Results for crystals of two elements: formation energy, density of states near the Fermi level and mean nearest-neighbour distance

Listed below are 11 crystals of two elements together with their formation energy, density of states near the Fermi level and mean nearest-neighbour distance, as obtained from calculations with LAK in VASP 6.6.1. The mean atomic mass is obtained from the formula of each compound and is therefore not an outcome of the calculations.

```
crystal	structure	mean atomic mass (u)	formation energy (eV/atom)	DOS within 0.2 eV of the Fermi level (states/eV per atom)	mean nearest-neighbour distance (Å)
WSb2	Pnnm	142.45	0.518	0.75	2.79
ScTa5	P-62m	158.28	0.263	0.98	2.97
Ga2Mo3	P4/mbm	85.46	0.024	0.70	2.56
Nb2W3	I4/mmm	147.47	-0.007	0.52	2.80
Al2Mo3	P4/mbm	68.36	-0.067	0.72	2.55
Cu3Pd	Cu3Au type	74.26	-0.103	0.35	2.66
CdTe	rock salt	120.00	-0.376	0.31	3.11
TiSi	Cmmm	37.98	-0.430	0.53	2.64
TiH2	fluorite	16.63	-0.489	0.56	1.92
PtSn	NiAs type	156.90	-0.545	0.36	2.78
Sr2N	R-3m	63.08	-0.645	0.29	2.62
```

As a rule, though not without exceptions, a higher density of states near the Fermi level is accompanied by a higher formation energy. The trend does not hold for all pairs. The density of states near the Fermi level of TiH2 is higher than that of Cu3Pd (0.56 states/eV per atom against 0.35 states/eV per atom), but its formation energy is lower (-0.489 eV/atom against -0.103 eV/atom). PtSn and CdTe also depart from the tendency. The density of states near the Fermi level of PtSn is higher (0.36 states/eV per atom compared with 0.31 states/eV per atom), but its formation energy is lower, at -0.545 eV/atom against -0.376 eV/atom for CdTe.